What follows are the calculated Poisson's ratio and density of 11 crystals of three elements. The method was PBE+D3(BJ), and the program was the unnamed code.

| crystal | Poisson's ratio | density (g/cm³) |
|---|---|---|
| GePbF8 (C2/m) | 0.18 | 5.1 |
| Sc2Br3Cl3 (R3) | 0.26 | 3.2 |
| GaIn3Se4 (P3m1) | 0.27 | 5.4 |
| ZrHfSe4 (P2/m) | 0.20 | 6.7 |
| ZrPtS4 (P-1) | 0.29 | 5.6 |
| Au2IF (Amm2) | 0.41 | 10.5 |
| P4S3O3 (C2) | 0.26 | 2.4 |
| Ta2W2O11 (R-3m) | 0.29 | 6.3 |
| GeSnS4 (I4_1/a) | 0.28 | 3.7 |
| Sc2Br3F3 (R3) | 0.34 | 3.5 |
| Cd3Br2Cl4 (P-1) | 0.29 | 4.4 |

In this table, the density and the Poisson's ratio show no clear relation. The 3 crystals that contain bromine have a mean density of 3.7 g/cm³. The others average 5.7 g/cm³.